For each of 15 crystals of space group R3m, the table gives the bulk modulus, transverse speed of sound and elastic constant C13 as calculated with PET-MAD-S 1.6 in UPET 0.3.1.

```
crystal      bulk modulus (GPa)  transverse speed of sound (km/s)  C13 (GPa)
GeSe                       31.1                             2.017         25
Ga7Sb6As                   51.2                             2.372         25
Zn5Te4Se                   48.9                             2.113         27
Al7Sb6As                   52.9                             2.608         28
Al3Ga4As7                  66.0                             2.954         31
CdPb3Te2Se2                43.9                             1.456         34
Ge9C                       73.9                             2.914         34
SrHfBiSb                   51.5                             2.000         37
Ge4Pb7C3                   54.1                             1.720         38
Si9Sn                      80.0                             4.106         39
In3Au2Pd                   81.2                             0.699         73
CoPdSeO                   142.1                             2.420         93
ZrHfGeN                   166.7                             3.008        108
TiNbSiC                   172.5                             4.319        111
TaWMoC2                   268.3                             3.082        200
```

Taking the 4 crystals that contain carbon separately gives a mean elastic constant C13 of 96 GPa, while the remaining crystals average 47 GPa. Where the bulk modulus is higher, the elastic constant C13 is generally higher too. The tendency does not hold for Al3Ga4As7 and SrHfBiSb. Here the crystal with the higher bulk modulus, Al3Ga4As7 (66.0 GPa against 51.5 GPa), has the lower elastic constant C13 (31 GPa against 37 GPa).